### Point defects in crystals that contain tellurium compared by defect formation energy and maximum shift of a host atom

Using CP2K 2026.2 at the LDA level, we have calculated the defect formation energy and maximum shift of a host atom of 8 point defects in crystals that contain tellurium, and the table below sets them side by side.

```
crystal      crystal structure                                                                          defect  defect formation energy (eV)  max. shift of a host atom (Å)
In2TeSe                 Pmn2_1                               Se-on-Te antisite (site 1 of 2), cell of 32 atoms                        -0.317                          0.079
SnTe                      R-3m  Te-on-Sn antisite, +0.75% biaxial strain in the (0001) plane, cell of 32 atoms                         0.566                          0.075
Ge2Sb2Te5                P-3m1                              Sb-on-Te antisite (next to 6 Ge), cell of 36 atoms                         0.592                          0.082
Bi2Sb2Te5Se                 Pm                     Te-on-Sb antisite (next to 1 Se and 5 Te), cell of 30 atoms                         0.835                          0.102
GeTe                        Cm  Ge-on-Te antisite, −1.6% biaxial strain in the (10-10) plane, cell of 32 atoms                         1.333                          0.337
Sb2Te3                    R-3m                                      Te vacancy (6-fold site), cell of 34 atoms                         1.533                          0.134
BiSb3Te6                   R3m                                      Te vacancy (site 6 of 6), cell of 29 atoms                         1.827                          0.351
CuAgHgSnTe4                I-4                                                    Sn vacancy, cell of 31 atoms                         2.072                          0.370
```

In most cases, a crystal with a larger maximum shift of a host atom also has a higher defect formation energy, though this should be read as a tendency rather than a strict rule. The tendency does not hold for the Se-on-Te antisite in In2TeSe and the Te-on-Sn antisite in SnTe. With a larger maximum shift of a host atom (0.079 Å against 0.075 Å), the Se-on-Te antisite in In2TeSe still has a lower defect formation energy (-0.317 eV against 0.566 eV). In the table, the Sn vacancy in CuAgHgSnTe4 has the largest maximum shift of a host atom and the Te-on-Sn antisite in SnTe the smallest, with values of 0.370 Å and 0.075 Å respectively. We treat the defects as neutral, with energies that refer to exchanging atoms with the pure elements.